This table lists 7 films with (11-20) faces together with their ionisation energy, mean nearest-neighbour distance and minimum direct gap, each computed with r2SCAN as implemented in VASP.

```
crystal        crystal structure    film  ionisation energy (eV)  mean nearest-neighbour distance (Å)  minimum direct gap (eV)
PbClF(11-20)            P6_3/mmc   6.4 Å                    6.46                                 2.52                    3.796
MgSe(11-20)             wurtzite   8.4 Å                    6.60                                 2.51                    3.529
Cd2SeS(11-20)               P3m1   4.2 Å                    6.28                                 2.50                    2.654
ScInO3(11-20)               P3m1  11.8 Å                    5.35                                 2.08                    2.649
ScGaN2(11-20)               P3m1   8.4 Å                    4.47                                 1.95                    2.188
Ca2PI(11-20)                R-3m   4.3 Å                    4.05                                 2.81                    2.058
ZnCdO2(11-20)                R3m   6.9 Å                    5.81                                 1.96                    1.165
```

The largest minimum direct gap in the table belongs to PbClF(11-20) (3.796 eV), and the smallest to ZnCdO2(11-20) (1.165 eV). In broad terms, the ionisation energy tends to be higher where the minimum direct gap is larger. One exception is ScGaN2(11-20) relative to ZnCdO2(11-20). The minimum direct gap is 2.188 eV for ScGaN2(11-20) and 1.165 eV for ZnCdO2(11-20), but the ionisation energy of ScGaN2(11-20), 4.47 eV, is lower than the 5.81 eV of ZnCdO2(11-20).